For 14 crystals of four elements we tabulate the degree of spin polarisation near the Fermi level and net spin moment per atom. These are computed results, obtained with RPBE using SIESTA. Before these calculations, the structures were relaxed using PBE, which is not the method used for the values here.

```json
[
  {"crystal": "VFeNi3Pt3 (P-4m2)", "degree of spin polarisation (%)": 9, "net moment per atom (μB)": 0.730},
  {"crystal": "BaSrRu2O6 (P4/mmm)", "degree of spin polarisation (%)": 0, "net moment per atom (μB)": 0.363},
  {"crystal": "Mn2In2N3Cl3 (P-6m2)", "degree of spin polarisation (%)": 65, "net moment per atom (μB)": 0.689},
  {"crystal": "Al4Fe2CoRh (P4/mmm)", "degree of spin polarisation (%)": 67, "net moment per atom (μB)": 0.153},
  {"crystal": "BaSrV2S6 (P-6m2)", "degree of spin polarisation (%)": 79, "net moment per atom (μB)": 0.155},
  {"crystal": "Ti3CoRuMo (P4mm)", "degree of spin polarisation (%)": 4, "net moment per atom (μB)": 0.061},
  {"crystal": "Ga2Fe3Co3Ag2 (P4mm)", "degree of spin polarisation (%)": 44, "net moment per atom (μB)": 1.288},
  {"crystal": "Sc2FeCoO6 (R3)", "degree of spin polarisation (%)": 89, "net moment per atom (μB)": 0.100},
  {"crystal": "CrCuAsI (R3m)", "degree of spin polarisation (%)": 100, "net moment per atom (μB)": 0.750},
  {"crystal": "Sc2MnFeO6 (R3)", "degree of spin polarisation (%)": 100, "net moment per atom (μB)": 0.100},
  {"crystal": "Ga2Fe3Co3Ir2 (P4mm)", "degree of spin polarisation (%)": 29, "net moment per atom (μB)": 1.428},
  {"crystal": "Sc2FeNiO6 (R3)", "degree of spin polarisation (%)": 100, "net moment per atom (μB)": 0.200},
  {"crystal": "Al4CoRhIr2 (P4/mmm)", "degree of spin polarisation (%)": 39, "net moment per atom (μB)": 0.063},
  {"crystal": "LaFeSO2 (P4/mmm)", "degree of spin polarisation (%)": 56, "net moment per atom (μB)": 0.683}
]
```

The net spin moment per atom ranges from 0.061 μB for Ti3CoRuMo up to 1.428 μB for Ga2Fe3Co3Ir2. In this table there is no clear relation between the degree of spin polarisation near the Fermi level and the net spin moment per atom. The mean net spin moment per atom is 0.133 μB among the 3 crystals that contain scandium and 0.578 μB among those that do not.